Calculated values (MS2, VASP 6.6.1) of the band gaps for 16 crystals that contain oxygen follow. Structures had been relaxed with r2SCAN before these calculations. The mean atomic mass column follows directly from each formula.

```
crystal       structure  mean atomic mass (u)  band gap (eV)
ScNb2AlO8          C222                 32.15           2.09
Li2TaNbO6            R3                 38.37           3.81
BaCaNb2O6        P4/mmm                 45.92           0.00
CdCu2GeO4          I4mm                 47.02           0.00
Ba2MgMoO6         Fm-3m                 49.09           2.34
HfGa2Cu2SnO8       Imm2                 49.41           0.00
InSbO4           P3_121                 50.10           2.08
Ca2PbO4            Pbam                 50.19           1.70
InCuSn2O6            R3                 51.18           0.00
Ba2SrNb2O8         R-3m                 52.01           4.81
Ba2MnMoO6         Fm-3m                 52.15           0.00
Ba2CoMoO6         Fm-3m                 52.55           0.00
LaZrNO2            Pmma                 55.23           1.49
CaBiO3           P2_1/c                 59.41           0.83
BaCaHf2O6        P4/mmm                 63.04           3.88
Ba2CuO3            Immm                 64.37           0.00
```

Compare Ba2SrNb2O8 and Ba2MnMoO6: mean atomic mass 52.01 u and 52.15 u, band gap 4.81 eV and 0.00 eV. Similar in one, clearly apart in the other. No clear link between mean atomic mass and band gap appears here. For the 4 crystals that contain copper, the mean band gap is 0.00 eV, against 1.92 eV for the others.